**Table of work function and density of states near the Fermi level for films with (001) faces**

For this table I ran Quantum ESPRESSO 7.5 with PBE on 17 films with (001) faces and took their work function and density of states near the Fermi level from the output.

| crystal | crystal structure | film | work function (eV) | DOS within 0.2 eV of the Fermi level (states/eV per atom) |
|---|---|---|---|---|
| NiS(001) | – | 14 Å, S at the surface | 5.2 | 0.789 |
| Pd(001) | fcc | 13.8 Å | 5.1 | 2.264 |
| Au(001) | fcc | 12.5 Å | 5.0 | 0.326 |
| PdSbS(001) | P2_13 | 9.4 Å | 4.8 | 0.440 |
| Cu(001) | fcc | 5.5 Å | 4.6 | 0.329 |
| LaGa2Bi3(001) | – | 10 Å, Ga at the surface | 4.6 | 1.060 |
| NiSi(001) | – | 11 Å, Si at the surface | 4.5 | 0.416 |
| TiSi2(001) | Cmcm | 7.2 Å | 4.4 | 0.458 |
| PdWSi(001) | Pnma | 3.7 Å | 4.4 | 0.612 |
| Ta3Si4Ge2(001) | C2 | 6.7 Å | 4.2 | 0.803 |
| WMo(001) | P2_1/m | 20.7 Å | 4.2 | 0.623 |
| W(001) | bcc | 19.1 Å | 4.1 | 0.712 |
| NiBi2(001) | C2/m | 5.5 Å | 4.0 | 0.510 |
| ZrNi(001) | Cmcm | 4.1 Å | 3.9 | 1.092 |
| Mg2Zn(001) | C2/c | 12.4 Å | 3.8 | 0.359 |
| HfTi2CN2(001) | Immm | 13.9 Å | 3.2 | 0.405 |
| TiN(001) | rock salt | 14.9 Å | 2.9 | 0.472 |

There is no pattern I can make out linking work function to density of states near the Fermi level for these crystals. The 3 crystals that contain palladium have a mean density of states near the Fermi level of 1.105 states/eV per atom. For the others it is 0.597 states/eV per atom. I get the highest density of states near the Fermi level for Pd(001) (2.264 states/eV per atom) and the lowest density of states near the Fermi level for Au(001) (0.326 states/eV per atom).